For 10 films with (001) faces that contain tellurium, the band gap and electron affinity were obtained from r2SCAN calculations in VASP 6.6.1 and are collected in the following table.

```
crystal	crystal structure	film	band gap (eV)	electron affinity (eV)
RhAsTe(001)	P2_13	12.3 Å	0.23	4.706
Pb2TeSe(001)	C2/m	7.3 Å	0.49	3.743
KNaTe(001)	Pnma	9.2 Å	2.35	1.228
BaTeO3(001)	P2_1/m	20.3 Å	3.06	2.246
PbTe(001)	rock salt	12.9 Å	1.41	3.354
AuTeI(001)	P2_1/c	14.3 Å	1.13	5.011
SrCaTe2(001)	–	13 Å, Ca at the surface	2.27	2.847
SrSnTe2(001)	–	13 Å, Sn at the surface	0.95	4.003
RuTe2(001)	Pa-3	9.6 Å	0.63	4.287
HfTe2(001)	Fd-3m	11.3 Å	0.30	5.006
```

The smallest electron affinity is obtained for KNaTe(001), with 1.228 eV, and the largest for AuTeI(001), with 5.011 eV. A tendency for the band gap to be smaller in crystals whose electron affinity is larger can be seen in the table. A deviation is observed for AuTeI(001) compared with Pb2TeSe(001). Its electron affinity is larger (5.011 eV against 3.743 eV), but its band gap (1.13 eV) is larger than that of Pb2TeSe(001) (0.49 eV).